# Band gap, ionisation energy and electron affinity across a set of sheets that contain selenium

Here are 14 sheets that contain selenium with their band gap, ionisation energy and electron affinity. Every value comes from an HSE06@PBE calculation in GPAW. Before these calculations, the structures had been relaxed with PBE+D3(BJ).

| crystal | form | band gap (eV) | ionisation energy (eV) | electron affinity (eV) |
|---|---|---|---|---|
| SnSe2 | parallel, Se over Sn | 1.0 | 6.373 | 5.3 |
| HfSn2Se6 | single layer | 1.0 | 6.305 | 5.3 |
| HfSn2SeS5 | single layer | 1.4 | 6.658 | 5.3 |
| Ta2Se5 | single layer | 1.6 | 6.554 | 5.0 |
| HfSnSe4 | 2 layers | 1.2 | 6.190 | 5.0 |
| ZrSnSe3S | single layer | 1.6 | 6.452 | 4.9 |
| ZrHf2Se3S3 | 2 layers | 1.4 | 6.211 | 4.8 |
| PtSe2 | parallel, Se over a deeper Se | 0.5 | 5.037 | 4.5 |
| HfPt2Se6 | 2 layers | 1.1 | 5.567 | 4.5 |
| GaInSeS | turned 180°, Se over a hollow | 1.9 | 6.272 | 4.4 |
| HgSnSe2 | 2 layers | 1.4 | 5.783 | 4.4 |
| InSe | parallel, Se over Se | 1.8 | 6.126 | 4.3 |
| WSe2 | 2 layers | 1.8 | 5.117 | 3.4 |
| NbSeSBr2 | 2 layers | 2.1 | 5.471 | 3.3 |

HfSn2SeS5 has the highest ionisation energy in the table, 6.658 eV, while PtSe2 has the lowest, 5.037 eV. Sort by electron affinity and the ionisation energy mostly climbs along, though a few crystals step out of line. Take PtSe2 and InSe: the electron affinity is larger for PtSe2 (4.5 eV against 4.3 eV), but the ionisation energy is lower (5.037 eV against 6.126 eV). For the 6 crystals that contain tin, the mean ionisation energy comes to 6.293 eV. The others average 5.794 eV.